Below you will find 8 crystals that contain lanthanum. Their band gaps were calculated with r2SCAN0, and VASP was the program used. One detail to keep in mind is that the crystal structures were relaxed with LDA before these calculations were made. Keep in mind that the mean atomic mass needs no calculation of this kind, since the formula already fixes it. Whether all of these crystals can be made is not something these calculations show. Some of them exist only on paper.

| crystal | structure | band gap (eV) | mean atomic mass (u) |
|---|---|---|---|
| LiLa4AgO8 | Cmmm | 3.6 | 57.0 |
| LiLa4AuO8 | Cmmm | 3.6 | 63.4 |
| LiLa4CuO8 | Cmmm | 3.7 | 53.9 |
| LiLaTi4Pb2O12 | I4/mmm | 4.3 | 47.2 |
| Ba2LiLaTi4O12 | I4/mmm | 4.5 | 40.2 |
| Sr2LiLaTi4O12 | I4/mmm | 4.6 | 35.2 |
| Ca2LiLaTi4O12 | I4/mmm | 4.6 | 30.5 |
| La2ScAlO6 | P4/mmm | 5.5 | 44.6 |

One trend stands out: when the mean atomic mass is higher, the band gap is in most cases smaller. Not every pair follows it. Compare La2ScAlO6 and Sr2LiLaTi4O12: the mean atomic mass of La2ScAlO6 is 44.6 u, that of Sr2LiLaTi4O12 is 35.2 u, but for the band gap we find 5.5 eV for La2ScAlO6 and 4.6 eV for Sr2LiLaTi4O12, so the band gap of La2ScAlO6 is larger.